Calculated lattice parameter b, lattice parameter a and effective electron mass: crystals of space group Immm

Calculated lattice parameter b, lattice parameter a and effective electron mass are given here for 7 crystals of space group Immm. The method is WC, and the program is SIESTA.

```
crystal     b (Å)  a (Å)  electron mass (mₑ)
Na3BrCl2   5.7627  4.061               0.361
KNa2Cl3    5.9399  4.111               0.415
Ba2SrCaO8  6.6964  5.115               0.637
Si3GeO8    6.0018  5.512               0.423
Ti2SiGeO8  6.3307  5.727               0.608
Ti3GeO8    6.4453  5.907               0.761
Hf3GeO8    6.7001  6.306               0.493
```

A larger effective electron mass mostly goes with a larger lattice parameter b. This is a tendency, not a strict rule. Compare Ti3GeO8 with Hf3GeO8. The effective electron mass of Ti3GeO8 is larger: 0.761 mₑ against 0.493 mₑ. The lattice parameter b of Ti3GeO8 is smaller: 6.4453 Å against 6.7001 Å. The effective electron mass ranges from 0.361 mₑ for Na3BrCl2 to 0.761 mₑ for Ti3GeO8.